The table covers 7 films that contain potassium. Each row gives minimum direct gap and ionisation energy as calculated with LDA, using CP2K 2026.2. The structures come from an earlier relaxation with PBEsol, not with the method used here.

| crystal | crystal structure | film | minimum direct gap (eV) | ionisation energy (eV) |
|---|---|---|---|---|
| KF(110) | rock salt | 9.4 Å | 4.8 | 5.895 |
| KBrF6(11-20) | R-3 | 11.3 Å | 3.7 | 9.020 |
| KTlCl2(10-10) | P-3m1 | 15.0 Å | 3.4 | 6.330 |
| KLaTiO4(100) | P4/nmm | 9.5 Å | 2.5 | 4.755 |
| KAlTe2(101) | I4/mcm | 5.3 Å | 2.3 | 4.692 |
| K3Sb(0001) | P6_3/mmc | 16.0 Å | 0.5 | 2.552 |
| KTi2AlO6(110) | Amm2 | 6.4 Å | 0.5 | 4.077 |

As a rule, though not a strict one, a crystal with a higher ionisation energy also has a larger minimum direct gap. Against this tendency, KBrF6(11-20) has a higher ionisation energy than KF(110) (9.020 eV against 5.895 eV) and yet a smaller minimum direct gap (3.7 eV against 4.8 eV).